The table below collects the densities of states near the Fermi level for 9 crystals that contain germanium, computed with PBE in GPAW. One thing to keep in mind is that the structures were relaxed beforehand with a different method, r2SCAN. Mean atomic mass is different: there is no calculation behind it, just the chemical formula.

```
crystal            DOS within 0.2 eV of the Fermi level (states/eV per atom)  mean atomic mass (u)
Si2GeC (P-4m2)                                                         0.078                 35.20
Ge2SnPb (R3m)                                                          0.106                117.79
HfSi3Ge2C2 (Pm)                                                        0.106                 54.00
ZnGeAs2 (R3m)                                                          0.158                 71.96
GeSnPb3C3 (Pmm2)                                                       0.166                106.12
SrZn2Ge2 (I4/mmm)                                                      0.226                 72.73
GeSn4C (P3m1)                                                          0.324                 93.25
TiVSi2Ge2 (F222)                                                       0.361                 50.04
V3Ge (Pm-3n)                                                           1.491                 56.36
```

As for density of states near the Fermi level and mean atomic mass, I can't see a clear link between them in these numbers. Of all the crystals here, V3Ge gives the highest density of states near the Fermi level, 1.491 states/eV per atom, and Si2GeC the lowest density of states near the Fermi level, 0.078 states/eV per atom.